Table of maximum gap near the Fermi level, change in volume per atom and distance to the site's neighbours, calculated with GFN1-xTB in tblite, covering 9 point defects in crystals that contain sulfur.

| crystal | crystal structure | defect | max. gap near the Fermi level (eV) | change in volume (%) | mean distance to neighbours (Å) |
|---|---|---|---|---|---|
| W2Mo2Se5S3 | P3m1 | Cr-doped, cell of 36 atoms | 0.39 | -1.9 | 2.39 |
| WSeS | P-6m2 | P-doped, cell of 24 atoms | 0.73 | -1.8 | 2.46 |
| W3MoS8 | Pmm2 | 12.5% P | 0.67 | -2.5 | 2.49 |
| WMoSe2S2 | P3m1 | Ta-doped, cell of 24 atoms | 0.98 | -0.8 | 2.49 |
| MoS2 | P6_3/mmc | 6.25% As, +2% biaxial strain in the (0001) plane | 0.88 | -1.1 | 2.61 |
| WS2 | P6_3/mmc | Cl-doped, +3% biaxial strain in the (0001) plane, cell of 24 atoms | 1.15 | 0.6 | 2.62 |
| MoSeS | R3m | As-doped, −3% biaxial strain in the (0001) plane, cell of 36 atoms | 0.67 | 0.4 | 2.67 |
| W2SeS3 | P3m1 | Te-doped, cell of 24 atoms | 1.35 | 1.5 | 2.71 |
| Mo2SeS3 | P3m1 | 8.33% Sb | 0.71 | -2.6 | 2.83 |

On the whole, crystals with a larger maximum gap near the Fermi level also have a larger change in volume per atom, though not without exception. The trend fails for P-doped WSeS and As-doped MoSeS. Although the maximum gap near the Fermi level of P-doped WSeS is larger (0.73 eV, against 0.67 eV), its change in volume per atom is smaller, at -1.8 % against 0.4 %.